For 9 crystals of four elements, the mean nearest-neighbour distance, minimum optical phonon frequency, maximum zone-centre phonon frequency without LO shift and effective hole mass were calculated with r2SCAN using the unnamed plane-wave code, and the results are given below.

```
crystal     structure  mean nearest-neighbour distance (Å)  min. optical phonon at Γ (cm⁻¹)  max. phonon at Γ, no LO shift (cm⁻¹)  hole mass (mₑ)
KLiTa2O6          R32                               2.0761                             -164                                943.00           2.166
Ba2HfTiS6       Fm-3m                               2.6294                              -87                                452.83           0.580
NaMg2AlTe4      I-42m                               2.7209                               47                                309.47           0.516
GaInGeO4          R3m                               2.0024                               49                                707.38           4.536
Y2ScGaN4         R-3m                               2.2893                               70                                620.14           0.580
YGaCO          P6_3mc                               2.0559                               87                                661.63           0.472
Cu2B2SeS3          C2                               2.0412                               90                                642.86           0.510
YSc3InN5         I4mm                               2.2411                              103                                659.91           0.386
ScAl2In3N6       P31m                               1.9838                              137                                697.68           0.617
```

The mean nearest-neighbour distance ranges from 1.9838 Å for ScAl2In3N6 to 2.7209 Å for NaMg2AlTe4. Crystals with a higher maximum zone-centre phonon frequency without LO shift mostly have a smaller mean nearest-neighbour distance. KLiTa2O6 and Cu2B2SeS3 break the pattern. The maximum zone-centre phonon frequency without LO shift is 943.00 cm⁻¹ for KLiTa2O6 and 642.86 cm⁻¹ for Cu2B2SeS3, yet the mean nearest-neighbour distance of KLiTa2O6, 2.0761 Å, is larger than the 2.0412 Å of Cu2B2SeS3. The phonon frequencies are listed in the table, where imaginary frequencies are written as negative numbers. Any such value means the structure is not stable in this form.